Computed mean nearest-neighbour distance and surface energy for films that contain molybdenum

For 8 films that contain molybdenum we calculated the mean nearest-neighbour distance and surface energy with PET-OMat-S, using UPET. The results are collected in the table below.

\begin{tabular}{lrrrr}
\hline
crystal & crystal structure & film & mean nearest-neighbour distance (Å) & surface energy (J/m²) \\
\hline
MoSnO4(110) & I4\_1md & 4.7 Å & 1.85 & 0.70 \\
VMoAs2(10-10) & P-3m1 & 11.4 Å & 2.48 & 1.09 \\
TaMo3N4(010) & C2/m & 5.7 Å & 2.06 & 2.04 \\
Ti3Co2Mo(110) & Fmm2 & 8.6 Å & 2.45 & 2.23 \\
RuMo(11-20) & WC type & 6.8 Å & 2.61 & 2.58 \\
ReMo(10-10) & R-3m & 6.4 Å & 2.65 & 2.89 \\
TiMo4(110) & I4/m & 10.0 Å & 2.60 & 3.07 \\
NiMo(001) & P4/nmm & 10.9 Å & 2.51 & 3.39 \\
\hline
\end{tabular}

Of the crystals listed, NiMo(001) has the highest surface energy (3.39 J/m²) and MoSnO4(110) has the lowest surface energy (0.70 J/m²). In most rows, a larger mean nearest-neighbour distance is paired with a higher surface energy. Treat this as a tendency, not a rule. RuMo(11-20) and NiMo(001) go against this tendency. The mean nearest-neighbour distance of RuMo(11-20) (2.61 Å) is larger than that of NiMo(001) (2.51 Å), yet its surface energy (2.58 J/m²) is lower than the surface energy of NiMo(001) (3.39 J/m²).